The work function and density of states near the Fermi level of 7 sheets that contain selenium are given below. These values come from calculations with LDA in VASP. The geometries used here come from an earlier relaxation with PBE+D3(BJ).

| crystal | form | work function (eV) | DOS within 0.2 eV of the Fermi level (states/eV per atom) |
|---|---|---|---|
| ZrHf2Te3Se3 | single layer | 5.15 | 0.20 |
| HfSnSe4 | single layer | 6.03 | 0.22 |
| TiSe2 | 4 layers | 5.63 | 0.33 |
| MoTeSe | 2 layers | 4.95 | 0.33 |
| HfTaSe4 | 2 layers | 5.11 | 0.39 |
| TaSnSe4 | 2 layers | 5.58 | 0.41 |
| HfVSe4 | 2 layers | 5.55 | 0.57 |

The highest density of states near the Fermi level in the table belongs to HfVSe4, at 0.57 states/eV per atom. The lowest belongs to ZrHf2Te3Se3, at 0.20 states/eV per atom. Sorting by the density of states near the Fermi level does not put the work function in any clear order. The two quantities appear unrelated here.